In the table that follows, 9 crystals of space group P-6 that contain phosphorus are listed together with their lattice parameter a, formation energy and density, as calculated with r2SCAN in VASP 6.6.1. The mean atomic mass is included for comparison. It is obtained from the formula rather than from the calculations. It should be kept in mind that these calculations say nothing about whether all of the crystals can be made. Some of them exist only on paper.

```
crystal	a (Å)	formation energy (eV/atom)	density (g/cm³)	mean atomic mass (u)
Ca3Ag3BiP2	7.28	-0.75	6.0	79.4
Ca3Ag3SbP2	7.22	-0.82	5.4	69.7
Ca3Ag3As2P	7.15	-0.89	5.5	69.4
Ca3Ag3AsP2	7.10	-0.88	5.2	64.5
Mn3Fe3Sb2P	6.59	-0.07	7.6	67.4
Mn3Fe3SbP2	6.38	-0.31	7.5	57.3
Ta2NbP3	6.20	-0.47	8.5	91.3
TaNb5P6	6.18	-0.56	6.4	69.3
TaNbP2	6.18	-0.51	7.7	84.0
```

- In the series Ca3Ag3AsP2 7.10 Å, Ca3Ag3SbP2 7.22 Å, Ca3Ag3BiP2 7.28 Å, in which a single element is replaced by the next one down its group, the lattice parameter a rises at each step.
- The density tends to be lower where the lattice parameter a is larger.
- The tendency does not hold for Ca3Ag3BiP2 and Ca3Ag3AsP2. Here Ca3Ag3BiP2 has the larger lattice parameter a (7.28 Å, against 7.10 Å for Ca3Ag3AsP2), but its density, 6.0 g/cm³, is higher than the 5.2 g/cm³ found for Ca3Ag3AsP2.
- Although Ta2NbP3 and TaNb5P6 hardly differ in the lattice parameter a, at 6.20 Å and 6.18 Å, a clear difference is seen in the density, at 8.5 g/cm³ and 6.4 g/cm³.